### Table of volume per atom and density for crystals of space group F222

The following table holds calculated values. It gives the volume per atom and density for 14 crystals of space group F222. The calculations used PBEsol in VASP. The mean atomic mass is not a result of the calculations. It follows from the formula of each crystal.

```
crystal       volume per atom (Å³)  mean atomic mass (u)  density (g/cm³)
CdHgP4                       21.79                    73             5.55
TiWSi4                       13.54                    57             7.03
Zn2CuAuSi2                   15.07                    75             8.22
LuVGe4                       16.65                    86             8.58
TiVGe4                       14.85                    65             7.26
TaNbSi4                      14.40                    64             7.42
Ta3VSe16I2                   25.54                    96             6.24
ScNbGe4                      16.60                    71             7.14
HfTiSi2Ge2                   15.62                    71             7.58
ScVAl2Sb2                    18.65                    66             5.84
TiMoSi2Ge2                   14.36                    58             6.65
AlGa2Sb2As                   21.41                    81             6.27
Hf3Co4Ni2Si6                 13.04                    70             8.97
TiVSi2Ge2                    13.96                    50             5.95
```

Among these crystals, the volume per atom is largest for Ta3VSe16I2 (25.54 Å³). It is smallest for Hf3Co4Ni2Si6 (13.04 Å³). Where the volume per atom is larger, the mean atomic mass is usually higher too. ScVAl2Sb2 and Zn2CuAuSi2 go against this tendency. The volume per atom of ScVAl2Sb2 is larger, at 18.65 Å³ against 15.07 Å³. Yet its mean atomic mass is lower, at 66 u against 75 u. Likewise, CdHgP4 has a larger volume per atom than LuVGe4, with 21.79 Å³ against 16.65 Å³. Despite this, the mean atomic mass of CdHgP4 is lower than that of LuVGe4, with 73 u against 86 u. Consider the 7 crystals that contain silicon. Their volume per atom has a mean of 14.28 Å³. The other crystals have a mean volume per atom of 19.36 Å³.